### A comparison of volume per atom and maximum atomic spin moment among crystals of space group Cmmm

The following table summarises calculated volume per atom and maximum atomic spin moment for 7 crystals of space group Cmmm, obtained with PBE+U in VASP 6.6.1. The mean atomic mass listed in the table is obtained from the formula, not from the calculations.

| crystal | volume per atom (Å³) | max. spin moment of an atom (μB) | mean atomic mass (u) |
|---|---|---|---|
| MnCo3O6 | 9.58 | 3.97 | 33 |
| LiV2Cu3F12 | 12.49 | 1.88 | 29 |
| Ba2La2Cr4O11 | 13.21 | 2.89 | 49 |
| KV2F7 | 13.44 | 1.91 | 27 |
| V2Cu3AgF12 | 13.54 | 1.89 | 35 |
| Sr2MnCu2O5 | 14.17 | 4.36 | 44 |
| Eu7Tl3C2 | 30.28 | 6.77 | 142 |

Of the crystals listed, Eu7Tl3C2 has the largest maximum atomic spin moment (6.77 μB), while the smallest maximum atomic spin moment belongs to LiV2Cu3F12 (1.88 μB). On the whole, the mean atomic mass follows the maximum atomic spin moment, with crystals of larger maximum atomic spin moment mostly showing a higher mean atomic mass. A counterexample is provided by MnCo3O6, whose maximum atomic spin moment of 3.97 μB is larger than the 2.89 μB of Ba2La2Cr4O11, while its mean atomic mass of 33 u is lower than that of Ba2La2Cr4O11, which is 49 u. Averaged over the 3 crystals that contain vanadium, the maximum atomic spin moment is 1.89 μB, compared with 4.50 μB for the others.